### Computed outward shift of the neighbours and maximum shift of a host atom of point defects in crystals that contain hafnium

For 10 point defects in crystals that contain hafnium, the outward shift of the neighbours and maximum shift of a host atom given here come from PET-OMat-S calculations run in UPET 0.3.1.

| crystal | crystal structure | defect | mean outward shift of neighbours (Å) | max. shift of a host atom (Å) |
|---|---|---|---|---|
| ZrHfO4 | P-42_1m | Hf vacancy, cell of 23 atoms | 0.252 | 0.75 |
| ZrHfTi2N4 | Pmmm | N vacancy (next to 2 Hf and 4 Ti), cell of 31 atoms | 0.090 | 0.11 |
| HfNiGe | I-4m2 | Ni-on-Hf antisite, +2% biaxial strain in the (001) plane, cell of 24 atoms | −0.044 | 0.06 |
| HfCo2 | cubic Laves | Co-on-Hf antisite, cell of 24 atoms | −0.054 | 0.25 |
| Hf3Se2S4 | – | S vacancy (site 2 of 2), sheet, cell of 26 atoms | 0.302 | 0.32 |
| BaSrZrHfO6 | P4/mmm | Sr vacancy (site 1 of 2), cell of 39 atoms | 0.086 | 0.13 |
| HfC | rock salt | Hf vacancy, cell of 31 atoms | 0.114 | 0.11 |
| Hf5CN4 | R-3m | N vacancy (site 1 of 2), cell of 29 atoms | 0.057 | 0.07 |
| HfGeO4 | Cmmm | O vacancy (next to 1 Ge and 2 Hf), cell of 23 atoms | −0.104 | 0.54 |
| Zr2Hf3N5 | R-3m | N vacancy (site 2 of 3), cell of 29 atoms | 0.057 | 0.07 |

The table gives no sign of a systematic relation between outward shift of the neighbours and maximum shift of a host atom. The maximum shifts of a host atom span 0.06 Å (the Ni-on-Hf antisite in HfNiGe) to 0.75 Å (the Hf vacancy in ZrHfO4). Averaged over the 3 crystals that contain oxygen, the maximum shift of a host atom is 0.47 Å, compared with 0.14 Å for the rest.